### How films that contain phosphorus compare in minimum direct gap and ionisation energy

Here we compare 8 films that contain phosphorus by their minimum direct gap and ionisation energy. Every value comes from a PBEsol calculation in Quantum ESPRESSO.

```
crystal             crystal structure                    film  minimum direct gap (eV)  ionisation energy (eV)
Mg3P2(111)                      Pn-3m                   6.9 Å                    1.357                    4.27
Al2GaIn3As3P3(010)                 Cm                   6.1 Å                    0.667                    5.22
GaP(110)                  zinc blende                  11.6 Å                    1.639                    5.32
Cd2P3I(001)                      C2/c                   3.7 Å                    1.402                    4.92
Al3In2As2P3(11-20)                R3m                   4.0 Å                    2.021                    5.64
AlGa4As4P(100)                  I-4m2                   4.0 Å                    1.500                    5.35
In2B2SbP3(11-20)                    –  7 Å, Sb at the surface                    0.534                    4.77
BPC2(110)                      P222_1                   5.7 Å                    0.329                    4.80
```

Where the ionisation energy is higher, the minimum direct gap tends to be larger too. Compare BPC2(110) with Mg3P2(111). The ionisation energy is higher for BPC2(110), 4.80 eV against 4.27 eV, and still the minimum direct gap of BPC2(110) is smaller: 0.329 eV against 1.357 eV. No crystal here has a minimum direct gap above that of Al3In2As2P3(11-20), 2.021 eV, and none falls below that of BPC2(110), 0.329 eV.